## Calculated transverse speed of sound, formation energy and volume per atom for crystals that contain selenium

This table holds calculated values of transverse speed of sound, formation energy and volume per atom for 14 crystals that contain selenium. The calculations used PET-OMat-S and were run in UPET.

```
crystal       structure  transverse speed of sound (km/s)  formation energy (eV/atom)  volume per atom (Å³)
MgCd2Se2S          P3m1                             2.416                      −0.744                  21.8
MgCd2Te2Se         P3m1                             1.691                      −0.679                  33.4
NaCrSeS             R3m                             2.808                      −0.878                  19.6
GeSn2TeSe3           P1                             1.375                      −0.259                  28.4
Cd5Te4Se           Imm2                             1.589                      −0.489                  35.0
InTlCu2Se2S2        P-4                             1.904                      −0.346                  24.1
Pb3SeS2            P2/m                             1.818                      −0.550                  28.1
V2PSe             P-6m2                             3.893                      −0.648                  14.5
Zr6TeSe5          P-62m                             3.232                      −1.204                  20.7
MgTiSe3             R-3                             2.306                      −1.070                  22.6
YTlSe2             R-3m                             1.906                      −1.408                  29.5
Zn2CdSeS2         I-4m2                             2.368                      −0.714                  23.2
MgMn2Se3           Cmcm                             2.250                      −0.649                  20.5
Cd3CoSe2S2         Amm2                             1.880                      −0.442                  25.8
```

Crystals with a higher transverse speed of sound mostly have a smaller volume per atom. An exception appears between MgCd2Se2S (transverse speed of sound 2.416 km/s, volume per atom 21.8 Å³) and MgMn2Se3 (transverse speed of sound 2.250 km/s, volume per atom 20.5 Å³). The transverse speed of sound is higher for MgCd2Se2S, but its volume per atom is larger. No crystal in the table exceeds the transverse speed of sound of V2PSe, and none falls below that of GeSn2TeSe3.